## Crystals that contain sulfur, calculated band gaps

The band gaps below were calculated for 10 crystals that contain sulfur with RPBE+U, using VASP 6.6.1. Structural relaxation used a different method, PBE. Unlike the other columns, mean atomic mass is taken from the formula rather than calculated.

```
crystal,mean atomic mass (u),band gap (eV)
KMnS2 (C2/c),39.54,0.0
ZnS (R3m),48.72,2.7
NaLiH2S2 (Pccm),16.01,3.7
MgS (R3m),28.18,3.6
KNaH2S2 (Pccm),21.37,3.2
NaCuH2S2 (Pccm),25.45,2.4
NaAgH2S2 (Pccm),32.83,2.1
CdS (R3m),72.23,1.2
LaGd3S6 (P3m1),80.30,1.9
Zn3Se2S (P6_3mc),64.36,1.9
```

The band gap is largest for NaLiH2S2, at 3.7 eV, and smallest for KMnS2, at 0.0 eV. The mean atomic mass is mostly lower where the band gap is larger. Against this tendency, the band gap of LaGd3S6 exceeds that of KMnS2 (1.9 eV against 0.0 eV), while its mean atomic mass is higher: 80.30 u against 39.54 u. Mean band gap: 2.9 eV for the 4 crystals that contain sodium, 1.9 eV for the rest.